**Calculated elastic constant C12, Debye temperature, shear modulus and mean nearest-neighbour distance, crystals that contain arsenic**

For 9 crystals that contain arsenic I ran LDA calculations in CP2K 2026.2. The table gives the resulting elastic constant C12, Debye temperature, shear modulus and mean nearest-neighbour distance.

| crystal | C12 (GPa) | elastic Debye temperature (K) | shear modulus (GPa) | mean nearest-neighbour distance (Å) |
|---|---|---|---|---|
| Ca3AsBr3 (Pm-3m) | 12 | 294 | 27.1 | 2.900 |
| InAs (zinc blende) | 48 | 242 | 27.6 | 2.619 |
| Al2GaSbAs2 (P3m1) | 40 | 331 | 37.9 | 2.468 |
| Ga4SbAs3 (P-43m) | 48 | 311 | 40.2 | 2.471 |
| Ga3SbAs2 (I-4m2) | 25 | 309 | 40.2 | 2.480 |
| Al2InAsP2 (P3m1) | 49 | 384 | 40.3 | 2.411 |
| Al4As3P (P3m1) | 53 | 417 | 42.9 | 2.403 |
| Al4AsP3 (P3m1) | 58 | 491 | 45.9 | 2.365 |
| Ga7AsP6 (R3m) | 51 | 427 | 54.8 | 2.344 |

The shear modulus ranges from 27.1 GPa for Ca3AsBr3 to 54.8 GPa for Ga7AsP6. Crystals with a higher shear modulus mostly have a smaller mean nearest-neighbour distance. Compare Ga3SbAs2 and Al2GaSbAs2. The shear modulus of Ga3SbAs2 is higher (40.2 GPa against 37.9 GPa), but its mean nearest-neighbour distance, 2.480 Å, is larger than that of Al2GaSbAs2, 2.468 Å. I split the table: 4 crystals contain phosphorus, with a mean shear modulus of 46.0 GPa. The rest have a mean of 34.6 GPa.